The table holds calculated band gaps of 15 crystals that contain scandium. Method: HSEsol. Program: VASP. The structures used here come from a relaxation with PBEsol. That step came first. The mean atomic mass comes from the formula, not from the calculations.

| crystal | structure | band gap (eV) | mean atomic mass (u) |
|---|---|---|---|
| Sc2O3 | R-3 | 5.9 | 27.58 |
| ScHF2 | P4/mmm | 4.7 | 20.99 |
| ScBiO3 | R3c | 4.2 | 60.39 |
| ScAl2Ga3N6 | P31m | 4.0 | 32.68 |
| ScIn3O6 | R3 | 3.7 | 48.54 |
| ScPb2BiO6 | Fm-3m | 3.5 | 76.43 |
| YScIn2N4 | R-3m | 3.0 | 52.44 |
| ScInN2 | Cm | 2.4 | 46.95 |
| ScAlN2 | Pmm2 | 1.9 | 24.99 |
| Sc2AlN3 | Cmc2_1 | 1.8 | 26.49 |
| Sc2InN3 | I4/mmm | 1.5 | 41.13 |
| Sc2AlN3 | P-3m1 | 1.4 | 26.49 |
| Y3Sc6GaN10 | Pm | 1.2 | 37.31 |
| ScN | NiAs type | 1.0 | 29.48 |
| ScPtSb | half-Heusler | 1.0 | 120.60 |

The band gap varies without clear relation to the mean atomic mass. For the 4 crystals that contain oxygen, the band gap averages 4.3 eV. For the remaining crystals it averages 2.2 eV.